The following defect formation energy and maximum shift of a host atom values were obtained from SevenNet 0.13.0 calculations with SevenNet-l3i5. The set comprised 15 titanium interstitials.

```
crystal    crystal structure                             defect  defect formation energy (eV)  max. shift of a host atom (Å)
Ba2TiPbO6               P4mm  Ti interstitial, cell of 31 atoms                        −2.368                           2.91
TiC              zinc blende  Ti interstitial, cell of 55 atoms                        −1.797                           0.22
TiSiC2                  P3m1  Ti interstitial, cell of 37 atoms                        −1.378                           0.64
ZrTi3O8                 C222  Ti interstitial, cell of 37 atoms                        −0.608                           0.54
Ti4Bi2O11               C2/m  Ti interstitial, cell of 35 atoms                        −0.354                           2.34
K2TiF6                 P-3m1  Ti interstitial, cell of 28 atoms                         0.150                           0.30
Zr3TiO8                I-42m  Ti interstitial, cell of 25 atoms                         1.274                           0.42
Zr2HfTiO8                I-4  Ti interstitial, cell of 25 atoms                         1.324                           0.38
TiTaPb2O6             P4/mmm  Ti interstitial, cell of 31 atoms                         1.580                           0.66
TiSiO4                 F-43m  Ti interstitial, cell of 25 atoms                         1.704                           0.65
Ti3PtSi4                  Pm  Ti interstitial, cell of 33 atoms                         1.742                           2.14
Ti2SnC              P6_3/mmc  Ti interstitial, cell of 33 atoms                         3.900                           0.25
TiWN                    P31m  Ti interstitial, cell of 28 atoms                         3.902                           0.54
Ba2TiTaO6             P4/mmm  Ti interstitial, cell of 31 atoms                         5.111                           0.56
Ti2N                I4_1/amd  Ti interstitial, cell of 31 atoms                         5.555                           1.00
```

The upper end of the maximum shift of a host atom range was 2.91 Å, for the Ti interstitial in Ba2TiPbO6. The lower end was 0.22 Å, for the Ti interstitial in TiC. The data showed no consistent trend between the maximum shift of a host atom and the defect formation energy.